# Data on band gaps for crystals that contain silicon

The table lists the band gaps of 15 crystals that contain silicon, calculated with HSE06@PBE in GPAW. Before the calculations, each crystal structure was relaxed with PBE. The mean atomic mass requires no calculation, as the formula determines it.

```
crystal,mean atomic mass (u),band gap (eV)
Rb2SiF6 (Fm-3m),34.8,9.168
Lu2Si2O7 (C2/m),47.1,6.621
ZrSiO4 (F-43m),30.6,6.458
SiGeO4 (P-3m1),27.5,5.617
Si3CO8 (C2/m),18.7,5.216
MgSi2SnO7 (C2),28.3,5.133
ZnSiO3 (C2/m),28.3,4.548
Al4SiGeS10 (Pmn2_1),33.1,3.022
Hf2Si4GeSnO16 (P-4m2),38.2,2.998
ZrSiGe3SnN8 (Pm),40.6,2.578
SiGe (Pmm2),50.4,1.093
CdSiAs2 (I-42d),72.6,1.028
SiGe (Pmna),50.4,1.006
Sr3SiSe (P3m1),74.0,0.985
SiGe3 (P-4m2),61.5,0.724
```

The band gap spans from 0.724 eV for SiGe3 to 9.168 eV for Rb2SiF6. Crystals with a larger band gap tend to have a lower mean atomic mass.

The trend does not hold for Lu2Si2O7 and ZnSiO3. Although the band gap of Lu2Si2O7 is larger (6.621 eV versus 4.548 eV), its mean atomic mass, 47.1 u, is higher than that of ZnSiO3, 28.3 u. The 7 crystals that contain oxygen have a mean band gap of 5.227 eV, the others one of 2.450 eV.